Effective electron mass and volume per atom of crystals of space group P3m1

The table lists the effective electron mass and volume per atom of 10 crystals of space group P3m1, all calculated with r2SCAN in GPAW 26.7.0.

```
crystal	electron mass (mₑ)	volume per atom (Å³)
YAlP2	0.574	25.66
ZnHgSeS	0.081	24.32
Cu2BrCl	0.233	21.12
ZrSi2C3	0.450	12.31
MgZnSeS	0.211	22.71
LiSbS2	0.892	25.70
AlGaSbP	0.206	24.46
Ga2InP3	0.110	22.21
HfSi2GeO8	0.624	20.98
AlGa4InAs6	0.055	23.78
```

LiSbS2 shows the largest volume per atom in the table (25.70 Å³), ZrSi2C3 the smallest (12.31 Å³). Between volume per atom and effective electron mass the table reveals no consistent trend. Similar values of volume per atom need not imply similar values of effective electron mass: Cu2BrCl and HfSi2GeO8 have 21.12 Å³ and 20.98 Å³, but 0.233 mₑ and 0.624 mₑ.